# Change in volume per atom, density of states near the Fermi level and distance to the site's neighbours of point defects in crystals that contain tin from calculation

The table below lists the change in volume per atom, density of states near the Fermi level and distance to the site's neighbours of 10 point defects in crystals that contain tin, all of which were calculated with PBE in VASP 6.6.1.

\begin{tabular}{lrrrrr}
\hline
crystal & crystal structure & defect & change in volume (\%) & DOS within 0.4 eV of the Fermi level (states/eV per atom) & mean distance to neighbours (Å) \\
\hline
La6SnPb & P4/mmm & 16.7\% Ca & 0.087 & 1.22 & 3.585 \\
Ni4CuAgSn2 & R-3m & 6.25\% Mn & 1.085 & 0.59 & 2.857 \\
Ni2AgSn & Heusler & Cu-doped, cell of 32 atoms & 0.466 & 0.57 & 2.705 \\
LiPd2Sn & Heusler & Fe-doped, cell of 32 atoms & -0.646 & 0.43 & 2.706 \\
SnAs & rock salt & P-doped, cell of 32 atoms & -0.679 & 0.37 & 2.842 \\
AgSnSe2 & R-3m & 25\% Pb & 1.309 & 0.33 & 2.982 \\
CuAg2Sn & P2\_1/m & 25\% Pb, −1.2\% biaxial strain in the (001) plane & 13.576 & 0.33 & 3.207 \\
SiSn & P3m1 & P-doped, cell of 24 atoms & -2.236 & 0.21 & 2.630 \\
CdSnP2 & R3m & Sb-doped, cell of 28 atoms & 0.662 & 0.21 & 2.668 \\
Si2Ge2Sn & R3m & 25\% Ga & -0.089 & 0.20 & 2.503 \\
\hline
\end{tabular}

At the upper end of the distance to the site's neighbours values stands La6SnPb with 16.7% Ca with 3.585 Å, and at the lower end stands Si2Ge2Sn with 25% Ga with 2.503 Å. As a rule, though not without exceptions, the crystals with a larger distance to the site's neighbours are also those with a higher density of states near the Fermi level. Not all crystals follow the trend, as AgSnSe2 with 25% Pb and Cu-doped Ni2AgSn show. The distance to the site's neighbours is larger for AgSnSe2 with 25% Pb (2.982 Å versus 2.705 Å), but the density of states near the Fermi level of AgSnSe2 with 25% Pb, 0.33 states/eV per atom, is lower than that of Cu-doped Ni2AgSn, 0.57 states/eV per atom. The same kind of deviation also occurs for CuAg2Sn with 25% Pb relative to Fe-doped LiPd2Sn, where a larger distance to the site's neighbours (3.207 Å versus 2.706 Å) is accompanied by a density of states near the Fermi level that is lower (0.33 states/eV per atom versus 0.43 states/eV per atom).